We report the Young's modulus, Debye temperature and maximum zone-centre phonon frequency without LO shift of 10 crystals of space group P-3m1 that contain sulfur. Each value was calculated with SevenNet-l3i5, as implemented in SevenNet.

| crystal | Young's modulus (GPa) | elastic Debye temperature (K) | max. phonon at Γ, no LO shift (cm⁻¹) |
|---|---|---|---|
| In3Te2S | 42.6 | 176 | 118.70 |
| Ag3Bi2SbS6 | 40.9 | 179 | 249.08 |
| Eu3Te2S | 51.2 | 188 | 167.49 |
| Ga3Te2S | 41.5 | 190 | 137.96 |
| MnCdS2 | 32.8 | 192 | 242.37 |
| Sn3Te2S | 55.7 | 204 | 173.18 |
| ScGa2InS6 | 59.2 | 288 | 345.60 |
| Ge2SnS3 | 74.7 | 299 | 255.88 |
| Al3Te2S | 75.9 | 300 | 253.72 |
| ScTaS2 | 177.8 | 403 | 314.39 |

Where the Debye temperature is higher, the maximum zone-centre phonon frequency without LO shift is usually higher too. Compared with Ag3Bi2SbS6, Ga3Te2S has a higher Debye temperature (190 K against 179 K) but a lower maximum zone-centre phonon frequency without LO shift (137.96 cm⁻¹ against 249.08 cm⁻¹), contrary to the trend.

The comparison of Al3Te2S with ScGa2InS6 gives another counterexample. Of the two, Al3Te2S has the higher Debye temperature, 300 K against 288 K. Its maximum zone-centre phonon frequency without LO shift, however, is lower than that of ScGa2InS6, 253.72 cm⁻¹ against 345.60 cm⁻¹. In3Te2S and Ag3Bi2SbS6 have nearly the same Debye temperature (176 K and 179 K) but clearly different values of the maximum zone-centre phonon frequency without LO shift (118.70 cm⁻¹ and 249.08 cm⁻¹). In the series Al3Te2S 253.72 cm⁻¹, Ga3Te2S 137.96 cm⁻¹, In3Te2S 118.70 cm⁻¹, the maximum zone-centre phonon frequency without LO shift falls at each step down the group. Averaged over the 5 crystals that contain tellurium, the maximum zone-centre phonon frequency without LO shift is 170.21 cm⁻¹, against 281.46 cm⁻¹ for the other crystals.